Formation energy, mean nearest-neighbour distance and bulk modulus for crystals that contain vanadium

This page collects calculated formation energy, mean nearest-neighbour distance and bulk modulus for 10 crystals that contain vanadium. The calculations used PET-OMat-S as implemented in UPET 0.3.1.

<table>
<tr><th>crystal</th><th>structure</th><th>formation energy (eV/atom)</th><th>mean nearest-neighbour distance (Å)</th><th>bulk modulus (GPa)</th></tr>
<tr><td>VMnZn</td><td>Ama2</td><td>0.094</td><td>2.32</td><td>118.61</td></tr>
<tr><td>VAlC2</td><td>P3m1</td><td>0.144</td><td>1.97</td><td>171.06</td></tr>
<tr><td>TaNbV</td><td>Imma</td><td>0.030</td><td>2.75</td><td>178.93</td></tr>
<tr><td>V8Pt</td><td>I4/mmm</td><td>-0.198</td><td>2.56</td><td>190.39</td></tr>
<tr><td>VSi5C6</td><td>P3m1</td><td>-0.147</td><td>1.90</td><td>205.28</td></tr>
<tr><td>TaV5Si2C4</td><td>P-3m1</td><td>-0.562</td><td>2.14</td><td>217.64</td></tr>
<tr><td>VPt2</td><td>Immm</td><td>-0.557</td><td>2.70</td><td>232.97</td></tr>
<tr><td>Hf3VWC5</td><td>R3m</td><td>-0.657</td><td>2.22</td><td>264.88</td></tr>
<tr><td>VMo3N2</td><td>C2/m</td><td>-0.451</td><td>2.05</td><td>272.77</td></tr>
<tr><td>Nb2VCN2</td><td>Amm2</td><td>-0.837</td><td>2.17</td><td>304.32</td></tr>
</table>

- The formation energy is highest for VAlC2 and lowest for Nb2VCN2, with values of 0.144 eV/atom and -0.837 eV/atom.
- The bulk modulus and the formation energy tend to move in opposite directions: where the bulk modulus is higher, the formation energy is usually lower.
- VMo3N2 and TaV5Si2C4 break the pattern. VMo3N2 has the higher bulk modulus, 272.77 GPa to 217.64 GPa, but its formation energy is higher, -0.451 eV/atom to -0.562 eV/atom.